The table below covers 10 crystals of space group P6_3/mmc. Its columns give the band gaps. None of these values was measured. They come from AM05 calculations in VASP 6.6.1. Before these calculations, the structures had been relaxed with PBEsol. The column for mean atomic mass needs no calculation. The formula gives it directly. As a rule, band gaps calculated with AM05 fall short of measured band gaps.

| crystal | mean atomic mass (u) | band gap (eV) |
|---|---|---|
| SrTiO3 | 37 | 1.78 |
| NaNbS2 | 45 | 0.63 |
| SrZrO3 | 45 | 3.37 |
| SiGe | 50 | 0.34 |
| SrHfO3 | 63 | 3.68 |
| Ba3Nb2PbO9 | 63 | 2.62 |
| ReB2 | 69 | 0.00 |
| RbZrBr3 | 83 | 0.00 |
| NaAuSe | 100 | 0.00 |
| Au2Si | 141 | 0.00 |

The mean atomic mass and the band gap mostly move in opposite directions here. Where the mean atomic mass is higher, the band gap is usually smaller. The tendency does not always hold. For SrHfO3 the mean atomic mass is 63 u, for SrTiO3 it is 37 u. The band gap of SrHfO3 is 3.68 eV, which is larger than the 1.78 eV of SrTiO3. Compare Ba3Nb2PbO9 with NaNbS2 as well. For Ba3Nb2PbO9, the mean atomic mass is higher: 63 u against 45 u. The band gap of Ba3Nb2PbO9 is larger all the same, with 2.62 eV against 0.63 eV.